## Crystals of space group Cmmm that contain oxygen: formation energy and mean nearest-neighbour distance

The formation energy and mean nearest-neighbour distance shown here for 8 crystals of space group Cmmm that contain oxygen are calculated values. Quantum ESPRESSO was used, with PBEsol as the method. No calculation is needed for the mean atomic mass, which is given by the formula.

| crystal | formation energy (eV/atom) | mean nearest-neighbour distance (Å) | mean atomic mass (u) |
|---|---|---|---|
| Ba2Cl2O | -2.547 | 2.8220 | 72.31 |
| MgZn3O4 | -1.720 | 2.1178 | 35.56 |
| Ta3WO8 | -2.472 | 2.0003 | 71.22 |
| TiTeO4 | -1.931 | 1.9987 | 39.91 |
| Nb3WO8 | -2.440 | 1.9984 | 49.21 |
| TiTaO4 | -2.945 | 1.9957 | 48.80 |
| V3WO8 | -2.366 | 1.9225 | 38.72 |
| Si3CO8 | -1.889 | 1.6846 | 18.69 |

In general, the formation energy is lower where the mean atomic mass is higher. Ta3WO8 and TiTaO4 go against this. Although the mean atomic mass of Ta3WO8 (71.22 u) is higher than that of TiTaO4 (48.80 u), a higher formation energy is obtained for Ta3WO8: -2.472 eV/atom against -2.945 eV/atom.

The formation energy decreases at every step down the group in the series V3WO8 -2.366 eV/atom, Nb3WO8 -2.440 eV/atom, Ta3WO8 -2.472 eV/atom. The highest formation energy in the table is found for MgZn3O4 (-1.720 eV/atom), the lowest for TiTaO4 (-2.945 eV/atom). Although the mean atomic mass is nearly the same for Nb3WO8 (49.21 u) and TiTaO4 (48.80 u), their formation energy is not: -2.440 eV/atom for Nb3WO8, -2.945 eV/atom for TiTaO4.